Volume per atom, density and density of states near the Fermi level for a set of crystals of space group P6_3/mmc that contain nickel

Calculations with PBEsol, carried out in VASP, yielded the volume per atom, density and density of states near the Fermi level of the 10 crystals of space group P6_3/mmc that contain nickel shown in the table.

| crystal | volume per atom (Å³) | density (g/cm³) | DOS within 0.2 eV of the Fermi level (states/eV per atom) |
|---|---|---|---|
| In3Ni | 23.00 | 7.278 | 0.523 |
| Li3Ni | 13.49 | 2.446 | 0.345 |
| LiTlNi2 | 14.14 | 9.653 | 0.611 |
| Ni3Sb | 12.44 | 9.936 | 0.771 |
| Ni | 10.38 | 9.389 | 1.759 |
| AlNi3 | 10.91 | 7.723 | 0.989 |
| Ni3As | 11.11 | 9.376 | 0.899 |
| NiHg3 | 18.36 | 14.932 | 0.559 |
| Ni3P | 10.27 | 8.366 | 0.820 |
| Ni3Sn | 12.43 | 9.845 | 0.590 |

Crystals with a higher density of states near the Fermi level tend to have a smaller volume per atom. One departure is seen for AlNi3, whose density of states near the Fermi level of 0.989 states/eV per atom is higher than the 0.820 states/eV per atom of Ni3P, while its volume per atom of 10.91 Å³ is larger than the 10.27 Å³ of Ni3P.